# Data brief on point defects in crystals that contain indium: distance to the site's neighbours and substitution energy

This brief covers 17 point defects in crystals that contain indium. The distance to the site's neighbours and substitution energy in the table come from my PET-OMAD-S calculations in UPET 0.3.1.

```
crystal,crystal structure,defect,mean distance to neighbours (Å),substitution energy (eV)
AlGa3In2N6,Cm,"Ge-doped, cell of 36 atoms",1.90,-0.7
InAgO2,R-3m,"Ge-doped, cell of 28 atoms",1.94,-0.1
In2O3,R-3c,"W-doped, cell of 30 atoms",1.98,1.2
Al2In4PN5,Cm,"Zn-doped, cell of 24 atoms",2.08,2.2
In5BN6,P31m,"Sn-doped, cell of 36 atoms",2.15,0.2
AlGaIn4P6,Pm,"C-doped, cell of 24 atoms",2.16,3.1
GaIn3N4,P-43m,"Cd-doped, cell of 32 atoms",2.24,2.8
LiInO,P4/mmm,"Cd-doped, −1.5% biaxial strain in the (001) plane, cell of 24 atoms",2.30,0.4
AlGaIn2Sb4,P3m1,"Mg-doped, −2.4% biaxial strain in the (0001) plane, cell of 32 atoms",2.73,-0.1
In4SbAs3,P-43m,"Sn-doped, cell of 32 atoms",2.73,0.8
Al2GaIn2Sb5,Imm2,"Cd-doped, cell of 30 atoms",2.77,0.4
InSb,zinc blende,"Sn-doped, cell of 32 atoms",2.78,0.7
Ti2InN,P6_3/mmc,"Ga-doped, cell of 32 atoms",2.97,-0.3
In2GeTe4,–,"I-doped, sheet, cell of 28 atoms",3.06,-0.8
Nb3In,Pm-3n,"Ti-doped, cell of 32 atoms",3.06,-0.2
ZrTiInN,P-6m2,"Cd-doped, cell of 32 atoms",3.06,0.5
Zr2InN,P6_3/mmc,"Zn-doped, cell of 32 atoms",3.15,0.6
```

In this table, the distance to the site's neighbours and the substitution energy show no clear relation. The substitution energy is highest for C-doped AlGaIn4P6 and lowest for I-doped In2GeTe4, at 3.1 eV and -0.8 eV respectively.

The defects are neutral, and their energies are for atoms exchanged with the pure elements.